## Calculated electron affinity, mean nearest-neighbour distance and band gap for films with (100) faces that contain carbon

This table reports the electron affinity, mean nearest-neighbour distance and band gap of 7 films with (100) faces that contain carbon, calculated with r2SCAN using VASP.

```
crystal         crystal structure    film  electron affinity (eV)  mean nearest-neighbour distance (Å)  band gap (eV)
Si2GeSnC2(100)              I-4m2   3.5 Å                     3.6                               1.9542           0.48
SiC(100)                     C2/m  14.9 Å                     3.5                               1.7326           0.77
Si4SnC(100)                  Imm2   3.6 Å                     3.9                               2.0832           1.17
LiC(100)                     Immm   9.1 Å                     2.5                               1.7119           3.73
Li2CN2(100)                I4/mmm   5.5 Å                     1.1                               1.5330           3.88
CsCSN(100)                   Pnma  12.3 Å                     0.9                               1.7912           4.87
CO2(100)                 P4_12_12   4.0 Å                     3.0                               1.2426           5.35
```

Crystals with a larger band gap tend to have a smaller electron affinity. An exception is CO2(100): its band gap (5.35 eV) is larger than that of Li2CN2(100) (3.88 eV), yet its electron affinity, 3.0 eV, is larger than that of Li2CN2(100) (1.1 eV). The 3 crystals that contain silicon have a mean band gap of 0.81 eV, compared with 4.46 eV for the rest. With 5.35 eV, CO2(100) shows the largest band gap in the table, while the smallest band gap, 0.48 eV, belongs to Si2GeSnC2(100).